**Density, elastic constant C33 and Young's modulus in a set of crystals that contain phosphorus**

Listed here are 18 crystals that contain phosphorus together with their density, elastic constant C33 and Young's modulus, each value having been calculated at the LDA level in CP2K.

\begin{tabular}{lrrr}
\hline
crystal & density (g/cm³) & C33 (GPa) & Young's modulus (GPa) \\
\hline
In6As5P (P3m1) & 5.57 & 112 & 73.0 \\
PTeI (P3m1) & 5.56 & 36 & 50.0 \\
Ga4Sb2AsP (I-4) & 5.41 & 106 & 103.9 \\
GaIn2As2P (I-4m2) & 5.34 & 100 & 88.5 \\
ZnSnAsP (P3m1) & 5.26 & 136 & 88.6 \\
Ga3SbP2 (P3m1) & 4.88 & 154 & 106.0 \\
GaP (wurtzite) & 4.24 & 201 & 138.7 \\
YScP2 (P4/mmm) & 4.14 & 248 & 166.1 \\
AsP3 (R-3m) & 4.14 & 66 & 124.9 \\
Sn3P4 (P6\_3/m) & 4.09 & 84 & 39.7 \\
AlGa3P4 (P-4m2) & 3.78 & 140 & 135.7 \\
B2PN (R3m) & 3.24 & 633 & 464.3 \\
Al3BP2N2 (P-4m2) & 3.01 & 221 & 247.1 \\
Al2GaP3 (I-4m2) & 3.01 & 136 & 129.4 \\
Al2PN (P-4m2) & 2.87 & 153 & 173.1 \\
Al3P2N (I-4m2) & 2.70 & 139 & 150.7 \\
BP (R3m) & 2.26 & 19 & 121.6 \\
BP (P-6m2) & 2.24 & 26 & 119.0 \\
\hline
\end{tabular}

As a rule, those crystals whose elastic constant C33 is higher also have a Young's modulus that is higher. Not every pair follows the trend. In6As5P, whose elastic constant C33 is higher than that of BP (R3m) (112 GPa versus 19 GPa), has a Young's modulus of 73.0 GPa, which is lower than the 121.6 GPa found for BP (R3m). Similarly, whereas ZnSnAsP has a higher elastic constant C33 than AsP3 (136 GPa and 66 GPa respectively), the Young's modulus of ZnSnAsP is lower than that of AsP3, with values of 88.6 GPa and 124.9 GPa. The 4 crystals that contain nitrogen have a mean Young's modulus of 258.8 GPa, compared with 106.1 GPa for the others.